Calculated mean nearest-neighbour distance and lattice thermal conductivity at 300 K for crystals that contain nitrogen

Here are 16 crystals that contain nitrogen with their mean nearest-neighbour distance and lattice thermal conductivity at 300 K. These values come from PET-OMat-S calculations run in UPET.

```
crystal,mean nearest-neighbour distance (Å),lattice thermal conductivity at 300 K (W/(m K))
Al3BN4 (P6_3mc),1.71,74
GaAl3N4 (P6_3mc),1.91,99
GaAl3N4 (P3m1),1.91,136
Al2Ga3N5 (Imm2),1.93,80
Al3Ga2InN6 (P3m1),1.94,84
ScAlN2 (R3m),1.96,73
Al3P2N (Imm2),2.08,39
GaAlN2 (P4/mmm),2.09,18
GaIn2N3 (I-4m2),2.09,66
Ga2PN (Pmc2_1),2.10,47
GaIn3N4 (P3m1),2.10,48
Ga3P2N (Imm2),2.12,37
Sc2InN3 (I-4m2),2.13,42
ScInN2 (I-42d),2.13,33
LiMgN (half-Heusler),2.17,19
In3P2N (I-4m2),2.41,27
```

On the whole, lattice thermal conductivity at 300 K and mean nearest-neighbour distance move in opposite directions here. Where the lattice thermal conductivity at 300 K is higher, the mean nearest-neighbour distance is usually smaller. For Sc2InN3 and GaAlN2, the lattice thermal conductivity at 300 K is 42 W/(m K) and 18 W/(m K), and the mean nearest-neighbour distance is 2.13 Å and 2.09 Å. Here the crystal with the higher lattice thermal conductivity at 300 K has the larger mean nearest-neighbour distance, against the tendency. Splitting the table helps here: 8 crystals contain aluminium, with a mean lattice thermal conductivity at 300 K of 75 W/(m K), while the others average 40 W/(m K).